**Calculated surface energy and mean nearest-neighbour distance for films with (010) faces that contain arsenic**

Each row of the table is one of 12 films with (010) faces that contain arsenic, and the columns give the surface energy and mean nearest-neighbour distance. All values come from calculations with PET-OMAD-S, run in UPET.

```
crystal            crystal structure    film  surface energy (J/m²)  mean nearest-neighbour distance (Å)
Al3InBi3As(010)                   Cm  11.1 Å                   0.37                               2.6240
AlIn5As6(010)                     Cm  12.8 Å                   0.52                               2.5624
Ga2InAs3(010)                 Cmc2_1  10.6 Å                   0.53                               2.4587
Al3Ga2Sb2As3(010)                 Cm   4.2 Å                   0.55                               2.4573
Ga2In3As5(010)                    Cm   6.4 Å                   0.57                               2.5228
Al3InAs4(010)                     Cm   4.1 Å                   0.60                               2.4369
AlGa4InAs6(010)                   Cm  12.2 Å                   0.61                               2.4553
Al4SbAsP2(010)                    Cm   4.1 Å                   0.66                               2.3608
GaAlAs2(010)                      Cm   6.0 Å                   0.67                               2.4336
Al6Sb3AsP2(010)                   Cm   6.2 Å                   0.70                               2.4367
In3AsP2(010)                    Imm2   6.3 Å                   0.71                               2.5504
Al3GaAs3P(010)                    Cm   6.0 Å                   0.83                               2.3969
```

The highest surface energy in the table belongs to Al3GaAs3P(010), at 0.83 J/m². The lowest belongs to Al3InBi3As(010), at 0.37 J/m². As a general tendency, the surface energy is lower where the mean nearest-neighbour distance is larger. In3AsP2(010) and Al3InAs4(010) go against this tendency. The mean nearest-neighbour distance of In3AsP2(010) (2.5504 Å) is larger than that of Al3InAs4(010) (2.4369 Å), yet its surface energy (0.71 J/m²) is higher than the surface energy of Al3InAs4(010) (0.60 J/m²). For the 4 crystals in the table that contain phosphorus, the surface energy averages 0.72 J/m², while the remaining crystals average 0.55 J/m².